### Calculated substitution energy, density of states near the Fermi level and change in volume per atom of point defects in crystals that contain copper

For 8 point defects in crystals that contain copper, the table gives substitution energy, density of states near the Fermi level and change in volume per atom. The values come from LDA calculations that I run in the unnamed plane-wave code.

```
crystal      crystal structure                                                                defect  substitution energy (eV)  DOS within 0.4 eV of the Fermi level (states/eV per atom)  change in volume (%)
Sr2Cu3Cl2O4             I4/mmm                                            Se-doped, cell of 33 atoms                     2.503                                                      0.344                −1.332
Cu3Ag3Sn2                 Pmm2  Cd-doped, −0.75% biaxial strain in the (100) plane, cell of 32 atoms                     0.362                                                      0.259                 0.361
Cr2CuSe4                spinel                                            Ti-doped, cell of 28 atoms                    −2.036                                                      0.376                 0.679
LiNiCu2                 P4/mmm                                            Ga-doped, cell of 32 atoms                    −1.102                                                      0.399                 0.792
CoNiCu2                   P4mm   Ir-doped, −3.6% biaxial strain in the (001) plane, cell of 36 atoms                     0.734                                                      0.877                 0.819
Al6CuIrMo                 I4mm                                            Li-doped, cell of 36 atoms                     1.152                                                      0.451                 0.859
TiAlCu2                Heusler                                            Zr-doped, cell of 32 atoms                    −0.084                                                      0.439                 1.499
AlCu                      C2/m                                            Au-doped, cell of 30 atoms                    −0.100                                                      0.185                 1.942
```

In this table, the density of states near the Fermi level does not follow the substitution energy in any clear way. The density of states near the Fermi level ranges from 0.185 states/eV per atom for Au-doped AlCu up to 0.877 states/eV per atom for Ir-doped CoNiCu2.

The defect energies are for neutral defects, with atoms exchanged with the pure elements.